For 6 crystals that contain molybdenum, the Fermi velocity and density of states near the Fermi level were calculated with LDA using GPAW 26.7.0 and are given below. Before these calculations, all structures had been relaxed with PBEsol. The column with the mean atomic mass follows from the formula alone.

| crystal | structure | mean Fermi velocity (×10⁵ m/s) | mean atomic mass (u) | DOS within 0.2 eV of the Fermi level (states/eV per atom) |
|---|---|---|---|---|
| TaW2Mo | F-43m | 7.7 | 161 | 0.43 |
| WMo | Cmme | 7.3 | 140 | 0.56 |
| MoP | WC type | 6.2 | 63 | 0.39 |
| AlMoN2 | R-3m | 6.1 | 38 | 0.29 |
| Pt2Mo | Immm | 5.3 | 162 | 0.61 |
| HfMoSiC | R3m | 3.6 | 79 | 0.44 |

No clear link between the Fermi velocity and the density of states near the Fermi level is apparent in these data. In this set, HfMoSiC has the lowest Fermi velocity, 3.6 ×10⁵ m/s, and TaW2Mo the highest, 7.7 ×10⁵ m/s.